**Computed maximum gap near the Fermi level, change in volume per atom and distance to the site's neighbours for selected point defects in crystals that contain phosphorus**

For this exercise, the maximum gap near the Fermi level, change in volume per atom and distance to the site's neighbours of 9 point defects in crystals that contain phosphorus were calculated with PBEsol, using the unnamed code, and collected in the table below.

| crystal | crystal structure | defect | max. gap near the Fermi level (eV) | change in volume (%) | mean distance to neighbours (Å) |
|---|---|---|---|---|---|
| Al3In3SbAs3P2 | P31m | Sn-doped, cell of 36 atoms | 0.5 | 1.9 | 2.6956 |
| Li3P | P6_3/mmc | Zn-doped, +2% biaxial strain in the (0001) plane, cell of 72 atoms | 0.5 | −0.1 | 2.6736 |
| Al2Ga4AsP5 | Pmm2 | 12.5% Cd | 1.2 | 1.6 | 2.5058 |
| Ga5In2P7 | Imm2 | 20% Hg | 0.4 | 2.6 | 2.5002 |
| GaIn6P7 | R3m | 5.56% Ge | 0.2 | −0.5 | 2.4030 |
| BP | wurtzite | 4.17% Sn | 0.7 | 3.7 | 2.3605 |
| AlGaInP3 | C2 | Si-doped, cell of 36 atoms | 1.3 | −0.5 | 2.2868 |
| Mg2PN3 | Cmc2_1 | Sb-doped, cell of 72 atoms | 3.0 | 2.1 | 1.9490 |
| AlPO4 | I-4 | Ga-doped, −1% biaxial strain in the (001) plane, cell of 48 atoms | 5.6 | −0.1 | 1.8246 |

With a distance to the site's neighbours of 2.6956 Å, Sn-doped Al3In3SbAs3P2 was close to Zn-doped Li3P at 2.6736 Å. Their changes in volume per atom, however, were clearly apart, at 1.9 % and −0.1 %. The change in volume per atom did not follow the distance to the site's neighbours in any clear way here.